This table collects the maximum gap near the Fermi level and maximum atomic spin moment of 12 point defects in crystals that contain oxygen. Each value was calculated in SIESTA 5.4.2 with AM05. The structures were taken from an earlier relaxation with PBE.

```
crystal    crystal structure                                            defect  max. gap near the Fermi level (eV)  max. spin moment of an atom (μB)
Na5ReO6                 C2/m         O vacancy (site 2 of 2), cell of 35 atoms                                 2.1                               0.7
BiFeO3                   R3c                        Pb-doped, cell of 30 atoms                                 0.3                               3.6
ZrTiPb2O6               Pmm2                         N-doped, cell of 30 atoms                                 2.0                               0.7
Al2O3                    R3m        Al vacancy (6-fold site), cell of 34 atoms                                 4.0                               0.5
NaCoO2              P6_3/mmc                        Zn-doped, cell of 32 atoms                                 0.5                               0.2
In2O3                   Ia-3        In vacancy (site 2 of 2), cell of 39 atoms                                 1.0                               0.3
ZnO                rock salt                      Zn vacancy, cell of 31 atoms                                 0.9                               0.1
ZrHfSi2O8              I-4m2        Si vacancy (site 2 of 2), cell of 35 atoms                                 3.6                               0.8
LaYO3                   P3m1  25% Ti, −1.2% biaxial strain in the (0001) plane                                 2.9                               0.4
BaSrZr2O6              I-42m                                           16.7% N                                 2.0                               0.7
Na2TaNbO6                 R3                      Nb vacancy, cell of 39 atoms                                 3.2                               0.8
Si2GeO6                   C2                                            25% Al                                 4.1                               0.2
```

Within this set, the maximum gap near the Fermi level does not follow the maximum atomic spin moment in any clear way. Among these crystals, Si2GeO6 with 25% Al has the largest maximum gap near the Fermi level, at 4.1 eV, and Pb-doped BiFeO3 the smallest, at 0.3 eV.